## Films with (11-20) faces: electron affinity and mean nearest-neighbour distance

Here we compare 8 films with (11-20) faces. For each one the table gives the electron affinity and mean nearest-neighbour distance. The values come from PBE calculations in GPAW.

```
crystal	crystal structure	film	electron affinity (eV)	mean nearest-neighbour distance (Å)
Cs2IF(11-20)	R-3m	7.2 Å	1.680	3.15
SrZn2As2(11-20)	P-3m1	4.3 Å	2.890	2.60
Ba2AgAuBi2(11-20)	P-6m2	10.0 Å	3.214	3.02
GaIn2SbAs2(11-20)	P3m1	8.8 Å	4.034	2.60
Ge2SnPb(11-20)	R3m	4.5 Å	4.125	2.70
SiC(11-20)	P-6m2	10.8 Å	4.373	1.71
GaBAs2(11-20)	R3m	11.2 Å	4.381	2.17
ZnGeN2(11-20)	R3m	4.8 Å	5.019	1.85
```

As a rule, a larger mean nearest-neighbour distance comes with a smaller electron affinity. The rule is a tendency, not a law. An exception is Ge2SnPb(11-20) against SrZn2As2(11-20). Its mean nearest-neighbour distance is larger (2.70 Å against 2.60 Å), yet its electron affinity is larger (4.125 eV against 2.890 eV). At the top of the mean nearest-neighbour distance scale stands Cs2IF(11-20), with 3.15 Å. At the bottom stands SiC(11-20), with 1.71 Å.